# Results on mean nearest-neighbour distance, density, basal-plane product of resistivity and mean free path and Drude plasma energy for crystals of space group P4/mmm

So far, 13 crystals of space group P4/mmm have been calculated with PBE in Quantum ESPRESSO 7.5, and their mean nearest-neighbour distance, density, basal-plane product of resistivity and mean free path and Drude plasma energy are listed in the table.

```
crystal  mean nearest-neighbour distance (Å)  density (g/cm³)  basal-plane product of resistivity and mean free path (×10⁻¹⁶ Ω m²)  Drude plasma energy (eV)
PtRh                                    2.76            16.71                                                                 3.39                      8.78
NiTc                                    2.57            10.32                                                                 4.55                      7.11
AgPd                                    2.84            10.80                                                                 8.75                      6.56
CoRu                                    2.58            10.84                                                                 3.95                      7.84
NiPt                                    2.64            15.74                                                                 4.68                      7.05
CaCuS2                                  2.48             3.46                                                                13.98                      4.37
AgAu                                    2.93            14.20                                                                 8.84                      8.41
AlCu                                    2.61             5.59                                                                 8.73                      8.41
CaCuSe2                                 2.61             4.64                                                                13.90                      4.48
PdIr                                    2.75            16.73                                                                 5.06                      7.43
FeNi                                    2.52             8.37                                                                 6.72                      6.47
CaCuO2                                  2.08             4.68                                                                12.66                      4.23
ZrAl                                    2.99             5.09                                                                 8.67                      5.25
```

The largest basal-plane product of resistivity and mean free path in the table belongs to CaCuS2, at 13.98 ×10⁻¹⁶ Ω m², and the smallest to PtRh, at 3.39 ×10⁻¹⁶ Ω m². Where the density is higher, the basal-plane product of resistivity and mean free path is usually smaller. Against this trend, AgAu has a higher density than FeNi (14.20 g/cm³ and 8.37 g/cm³), but its basal-plane product of resistivity and mean free path of 8.84 ×10⁻¹⁶ Ω m² is larger than the 6.72 ×10⁻¹⁶ Ω m² of FeNi. Another exception concerns PdIr and CoRu. With 16.73 g/cm³ against 10.84 g/cm³, PdIr has the higher density of the two, but its basal-plane product of resistivity and mean free path (5.06 ×10⁻¹⁶ Ω m²) is larger than that of CoRu (3.95 ×10⁻¹⁶ Ω m²). Of the crystals listed, 3 contain calcium. Their mean basal-plane product of resistivity and mean free path is 13.51 ×10⁻¹⁶ Ω m², while the remaining ones average 6.33 ×10⁻¹⁶ Ω m².